Below you will find 6 crystals of space group Amm2 that contain oxygen, each with its Debye temperature and volume per atom as calculated in UPET 0.3.1 with PET-OMAD-S.

| crystal | elastic Debye temperature (K) | volume per atom (Å³) |
|---|---|---|
| WMoO5 | 485.01 | 13.11 |
| NbWO5 | 464.78 | 13.48 |
| WGeO5 | 518.15 | 12.42 |
| WMoO6 | 446.23 | 14.00 |
| Sr2CaV2O7 | 588.87 | 11.79 |
| IrMoO5 | 493.17 | 12.94 |

Sorted by Debye temperature, the list is in exactly the reverse of the order you get when sorting by volume per atom. Among the 3 crystals that contain molybdenum, the volume per atom averages 13.35 Å³, while the other crystals average 12.56 Å³.